**Computed change in volume per atom and distance to the site's neighbours for a set of point defects in crystals that contain indium**

For 15 point defects in crystals that contain indium, the change in volume per atom and distance to the site's neighbours were calculated with PET-OMAD-S, using UPET 0.3.1. The results are gathered in the table below.

| crystal | crystal structure | defect | change in volume (%) | mean distance to neighbours (Å) |
|---|---|---|---|---|
| RbIn2Au4 | I4/mcm | Cs-doped, cell of 28 atoms | 0.857 | 3.47 |
| Ti2InN | P6_3/mmc | Sn-doped, cell of 32 atoms | -0.041 | 3.00 |
| In2SeS2 | Cc | 25% Br | 6.742 | 2.96 |
| InAu3 | Pmmn | 25% Ga | -1.650 | 2.89 |
| GaIn4As3P2 | R3m | 16.7% Te | 2.613 | 2.86 |
| InAs | R-3m | 6.25% Sn, +0.8% biaxial strain in the (111) plane | 0.120 | 2.83 |
| InAlSb2 | R3m | Sn-doped, cell of 28 atoms | 0.096 | 2.69 |
| In7Sb3As4 | C2 | Si-doped, cell of 28 atoms | -1.717 | 2.58 |
| Al4InSbAs4 | Imm2 | Si-doped, cell of 30 atoms | -0.586 | 2.50 |
| Al2InP3 | P3m1 | Cd-doped, cell of 24 atoms | -0.369 | 2.49 |
| ScZr2InN4 | R3m | Ga-doped, cell of 32 atoms | -1.448 | 2.22 |
| GaIn3N4 | P-43m | Mg-doped, cell of 32 atoms | 0.898 | 2.09 |
| Ga4InN5 | R3m | Zn-doped, cell of 30 atoms | 0.255 | 2.03 |
| AlGaInN3 | P3m1 | 25% Ge | 0.535 | 1.95 |
| InAlN2 | Cm | 11.1% Si | -0.795 | 1.80 |

No clear connection between the distance to the site's neighbours and the change in volume per atom can be seen among the crystals listed. InAu3 with 25% Ga and GaIn4As3P2 with 16.7% Te have nearly the same distance to the site's neighbours (2.89 Å and 2.86 Å), but clearly different changes in volume per atom: -1.650 % and 2.613 %.